The table below contains 18 point defects in crystals that contain phosphorus. For each of them it gives the substitution energy, distance to the site's neighbours and change in volume per atom, which were calculated with MACE-MPA-0+D3(BJ) using MACE.

| crystal | crystal structure | defect | substitution energy (eV) | mean distance to neighbours (Å) | change in volume (%) |
|---|---|---|---|---|---|
| AlGa3As2P2 | Cm | Pb-doped, cell of 32 atoms | 2.085 | 2.6464 | 2.2 |
| AlGa2AsP2 | P3m1 | C-doped, cell of 24 atoms | 1.891 | 2.0314 | −4.6 |
| Al3B2P5 | Imm2 | C-doped, cell of 30 atoms | 1.830 | 1.7562 | −3.6 |
| In3AgP2Se2 | P-4m2 | Pb-doped, cell of 32 atoms | 1.329 | 2.6788 | 1.0 |
| Al5InP6 | Cm | Sn-doped, cell of 24 atoms | 1.243 | 2.5225 | 1.5 |
| Al7As6P | Imm2 | Ge-doped, cell of 28 atoms | 1.243 | 2.4321 | −0.4 |
| Ga3In2As4P | R3m | Si-doped, cell of 30 atoms | 0.974 | 2.4134 | −0.7 |
| Sr3P4 | Fdd2 | Si-doped, cell of 28 atoms | 0.894 | 2.2896 | 0.5 |
| B3AsP2 | Pmm2 | Be-doped, cell of 24 atoms | 0.773 | 2.0561 | 1.5 |
| ScAgP2S6 | P-31c | Hf-doped, cell of 40 atoms | 0.709 | 2.5530 | 1.0 |
| In3P2N | Pm | Ge-doped, cell of 24 atoms | 0.528 | 2.5579 | 5.3 |
| CuP2 | P2_1/c | Ag-doped, cell of 24 atoms | 0.494 | 2.5122 | 1.9 |
| CdGeP2 | I-42d | B-doped, cell of 32 atoms | 0.493 | 2.0207 | −3.5 |
| Al2In2AsP3 | Pm | Te-doped, cell of 32 atoms | 0.301 | 2.7566 | 1.0 |
| GaIn3P4 | P-43m | Zn-doped, cell of 32 atoms | 0.295 | 2.4003 | −0.3 |
| Ga4As3P | P-43m | Te-doped, cell of 32 atoms | 0.280 | 2.6890 | 2.2 |
| Cu2AgPS4 | I-42m | Cd-doped, cell of 32 atoms | 0.110 | 2.5072 | 2.4 |
| Ga4SbAsP2 | P3m1 | Si-doped, cell of 32 atoms | 0.102 | 2.3596 | −2.1 |

The distance to the site's neighbours ranges from 1.7562 Å for C-doped Al3B2P5 to 2.7566 Å for Te-doped Al2In2AsP3. There is a tendency, with some exceptions, for the change in volume per atom to be larger in crystals where the distance to the site's neighbours is larger. Compare Te-doped Al2In2AsP3 with Cd-doped Cu2AgPS4. Although Te-doped Al2In2AsP3 has the larger distance to the site's neighbours (2.7566 Å, against 2.5072 Å for Cd-doped Cu2AgPS4), its change in volume per atom of 1.0 % is smaller than the 2.4 % of Cd-doped Cu2AgPS4. The same kind of exception appears for Ge-doped Al7As6P and Be-doped B3AsP2. Although Ge-doped Al7As6P has the larger distance to the site's neighbours, with 2.4321 Å against 2.0561 Å, the change in volume per atom of Ge-doped Al7As6P is smaller, at −0.4 % compared with 1.5 % for Be-doped B3AsP2. The energies listed are for neutral defects. Atoms added or removed are exchanged with the pure elements.